Table of Debye temperature, Poisson's ratio and longitudinal speed of sound for crystals that contain platinum

The table below lists the Debye temperature, Poisson's ratio and longitudinal speed of sound of 16 crystals that contain platinum. All values were calculated with PET-OMat-S in UPET.

```
crystal           structure  elastic Debye temperature (K)  Poisson's ratio  longitudinal speed of sound (km/s)
LiAg3Pt2H4               C2                         196.43             0.39                                3.17
PdPt3S4                Fmmm                         232.27             0.37                                4.05
Pt6SiGe3               C2/m                         256.06             0.36                                4.10
Na2Pt              P6_3/mmc                         157.59             0.34                                2.65
Ta8Ni3Pt               Ibam                         298.43             0.33                                4.52
HfPtGe         half-Heusler                         264.13             0.33                                4.23
Mg2PtSn            P6_3/mmc                         261.56             0.33                                4.17
FeNi2Pt2               Imm2                         328.12             0.31                                4.47
Fe3Ni2Pt               C2/m                         370.95             0.31                                4.87
NbPt2Si3             Pmc2_1                         368.45             0.30                                5.15
MnFeCo2Ni2Pt2          P4mm                         380.61             0.29                                4.89
Co3Ni2Pt3              Pmm2                         351.49             0.28                                4.47
Co7Pt                 Fm-3m                         430.69             0.27                                5.24
Mn6PtIrN2            P4/mmm                         344.11             0.23                                4.00
PtP2                   Pa-3                         478.51             0.21                                6.01
Li2PtP2O7              Imma                         355.78             0.20                                4.15
```

As a general tendency, the Debye temperature and the Poisson's ratio move in opposite directions: crystals whose Debye temperature is higher usually have a lower Poisson's ratio. This does not hold for Fe3Ni2Pt and Mn6PtIrN2. Although Fe3Ni2Pt has the higher Debye temperature of the two (370.95 K against 344.11 K), its Poisson's ratio is higher, at 0.31 against 0.23.

For Co3Ni2Pt3 the Debye temperature is 351.49 K, and for Li2PtP2O7 it is 355.78 K, which is almost the same. The Poisson's ratio, on the other hand, is 0.28 for Co3Ni2Pt3 and 0.20 for Li2PtP2O7. The two ends of the Poisson's ratio column are LiAg3Pt2H4, whose value of 0.39 is the highest, and Li2PtP2O7, whose value of 0.20 is the lowest.